Shear modulus, elastic constant C12 and minimum optical phonon frequency of crystals that contain mercury

For 8 crystals that contain mercury, the shear modulus, elastic constant C12 and minimum optical phonon frequency were calculated with PET-OMAD-S in UPET 0.3.1 and collected in the table below.

```json
[
  {"crystal": "HgAs2O6 (P-31m)", "shear modulus (GPa)": 42, "C12 (GPa)": 138.85, "min. optical phonon at Γ (cm⁻¹)": 103.0},
  {"crystal": "Mg2HgAsP (P3m1)", "shear modulus (GPa)": 22, "C12 (GPa)": 57.91, "min. optical phonon at Γ (cm⁻¹)": 90.3},
  {"crystal": "Zn3CdHgS5 (R3m)", "shear modulus (GPa)": 24, "C12 (GPa)": 51.81, "min. optical phonon at Γ (cm⁻¹)": 27.2},
  {"crystal": "Cd4HgS5 (I-4m2)", "shear modulus (GPa)": 16, "C12 (GPa)": 38.57, "min. optical phonon at Γ (cm⁻¹)": 29.3},
  {"crystal": "MgHgS2 (P-4m2)", "shear modulus (GPa)": 16, "C12 (GPa)": 38.41, "min. optical phonon at Γ (cm⁻¹)": 52.0},
  {"crystal": "Hg5Te4Se (R3m)", "shear modulus (GPa)": 11, "C12 (GPa)": 34.43, "min. optical phonon at Γ (cm⁻¹)": 12.4},
  {"crystal": "Hg5Te3Se2 (R3m)", "shear modulus (GPa)": 12, "C12 (GPa)": 34.22, "min. optical phonon at Γ (cm⁻¹)": 13.9},
  {"crystal": "Li5Hg (P-6m2)", "shear modulus (GPa)": 6, "C12 (GPa)": 19.72, "min. optical phonon at Γ (cm⁻¹)": 47.1}
]
```

The crystals with the higher elastic constant C12 generally also had the higher shear modulus. An exception was Mg2HgAsP: its elastic constant C12 of 57.91 GPa was higher than the 51.81 GPa of Zn3CdHgS5, yet its shear modulus, 22 GPa, was lower than that of Zn3CdHgS5, 24 GPa. No crystal in the table exceeded HgAs2O6 in elastic constant C12, which came to 138.85 GPa, and none fell below Li5Hg, at 19.72 GPa.